### Calculated values of distance to the site's neighbours and change in volume per atom for point defects in crystals that contain oxygen

Using PBEsol in the unnamed plane-wave code, we calculate the distance to the site's neighbours and change in volume per atom for each of 11 point defects in crystals that contain oxygen. The table shows the values.

| crystal | crystal structure | defect | mean distance to neighbours (Å) | change in volume (%) |
|---|---|---|---|---|
| CaZn3O4 | R3m | 25% F | 2.166 | 7.3 |
| Ta2O5 | Pmmn | 25% In | 2.205 | 3.8 |
| Na2Cu2TeO6 | C2/m | Ta-doped, cell of 44 atoms | 2.005 | -0.1 |
| SiO2 | P4_12_12 | 6.25% Nb | 1.912 | 3.3 |
| Mg2Pd3O8 | P6_3mc | Au-doped, cell of 26 atoms | 2.113 | 1.3 |
| CrReO4 | P-43m | 12.5% N | 1.810 | -2.2 |
| Ba2ScNbO6 | Fm-3m | 25% Ti | 1.981 | -0.6 |
| Ba2YCu3O7 | Pmmm | 16.7% In | 2.076 | 4.2 |
| LuVO4 | I4_1/amd | 12.5% P | 2.179 | 12.8 |
| NiO | rock salt | 12.5% Au | 2.328 | 7.8 |
| KLaTaFeO6 | P4mm | 8.33% N | 1.947 | -1.4 |

NiO with 12.5% Au has the largest distance to the site's neighbours in the table, 2.328 Å, and CrReO4 with 12.5% N has the smallest distance to the site's neighbours, 1.810 Å. The change in volume per atom tends to rise with the distance to the site's neighbours: where the distance to the site's neighbours is larger, the change in volume per atom is mostly larger too. Ta2O5 with 25% In and CaZn3O4 with 25% F go against this tendency: Ta2O5 with 25% In has the larger distance to the site's neighbours (2.205 Å against 2.166 Å), yet its change in volume per atom is smaller, 3.8 % against 7.3 %.